The table lists net spin moment per atom and formation energy for 6 crystals of three elements, calculated with r2SCAN in VASP. The mean atomic mass is fixed by the chemical formula rather than computed.

```
crystal           net moment per atom (μB)  formation energy (eV/atom)  mean atomic mass (u)
Ca2Cr2O5 (Pbam)                      0.667                       -2.69                    29
MnCdS2 (P-3m1)                       1.250                       -0.85                    58
Mn3PtC (P-4m2)                       0.000                       -0.37                    74
Al2CoAg (P4/mmm)                     0.151                       -0.31                    55
Ni4PdPt2 (R3m)                       0.616                        0.01                   104
FeGePb (P4/mbm)                      0.849                        0.30                   112
```

The formation energy ranges from -2.69 eV/atom for Ca2Cr2O5 up to 0.30 eV/atom for FeGePb. Crystals with a higher mean atomic mass mostly have a higher formation energy as well. Compare MnCdS2 with Al2CoAg. With 58 u, MnCdS2 has a higher mean atomic mass than Al2CoAg (55 u), and still its formation energy of -0.85 eV/atom is lower than that of Al2CoAg, which is -0.31 eV/atom.